Calculated densities of states near the Fermi level of crystals that contain silicon

Using RPBE in VASP, we calculated the densities of states near the Fermi level of 14 crystals that contain silicon, and the results are listed below. Keep in mind where the structures come from. They were relaxed earlier with PBEsol. A note on the mass column. No calculation is needed for it. It comes from the chemical formula alone.

| crystal | structure | DOS within 0.2 eV of the Fermi level (states/eV per atom) | mean atomic mass (u) |
|---|---|---|---|
| SiGe3Pb2 | Cm | 0.10 | 110.06 |
| HfSi | Pnma | 0.22 | 103.29 |
| Hf2SiC | Pmn2_1 | 0.44 | 99.27 |
| TaPtSi4 | Amm2 | 0.44 | 81.39 |
| Pd2SiGe | P2_1 | 0.30 | 78.39 |
| NiPtSi2 | P4mm | 0.25 | 77.49 |
| Ni3IrSi2Ge2 | Pm | 0.28 | 71.22 |
| HfTiSi3Ge | C2 | 0.33 | 63.87 |
| Co3PtSi4 | R3 | 0.43 | 60.53 |
| NiPdSi2 | Pmn2_1 | 0.29 | 55.32 |
| CoNiSiGe | Pmc2_1 | 0.33 | 54.59 |
| TaSi3C4 | P3m1 | 0.34 | 39.16 |
| CaSi | Cmcm | 0.44 | 34.08 |
| Si3C5 | P3m1 | 0.15 | 18.04 |

Look at the mean atomic mass and density of states near the Fermi level columns side by side. No clear trend appears in this set.